Calculations with PET-MAD-S 1.6 in UPET provide the mean nearest-neighbour distance and density of the 10 crystals of space group P4/mmm gathered in the table below. The mean atomic mass in the table is not a result of the calculations but follows directly from the chemical formula.

```
crystal    mean nearest-neighbour distance (Å)  density (g/cm³)  mean atomic mass (u)
Ta3NbC4                                  2.228            12.73                    85
WMo3                                     2.741            12.34                   118
CaSn2PbO6                                2.182             7.28                    58
Sb                                       3.082             6.91                   122
Ti3Al2W                                  2.739             6.57                    64
CdZnS2                                   2.639             5.46                    60
YSc2GaN4                                 2.116             5.29                    38
Hf2H4SeS                                 2.097             5.10                    59
LiCuCl2                                  2.545             3.55                    35
Li4SO                                    2.172             1.83                    13
```

The mean atomic mass and the density tend to go together: where the mean atomic mass is higher, the density is mostly higher as well. Compare Sb and Ta3NbC4. Although the mean atomic mass of Sb is higher (122 u against 85 u), its density (6.91 g/cm³) is lower than the 12.73 g/cm³ of Ta3NbC4. That Sb is less dense than Ta3NbC4 despite its heavier atoms follows from the room those atoms occupy. The volume per atom is 29.28 Å³ for Sb, compared with 11.15 Å³ for Ta3NbC4, and because density equals mean atomic mass over volume per atom, this is the whole reason. Ti3Al2W and CaSn2PbO6 form another such case. The mean atomic mass of Ti3Al2W (64 u) is higher than that of CaSn2PbO6 (58 u), and still the density of Ti3Al2W is lower, at 6.57 g/cm³ compared with 7.28 g/cm³. The lower density of Ti3Al2W may seem surprising, given that its atoms are heavier than those of CaSn2PbO6. The explanation lies wholly in the volume per atom, which is 16.08 Å³ for Ti3Al2W and only 13.24 Å³ for CaSn2PbO6, and density is the mean atomic mass divided by this volume. Of the crystals listed, Ta3NbC4 has the highest density, 12.73 g/cm³, and Li4SO the lowest, at 1.83 g/cm³.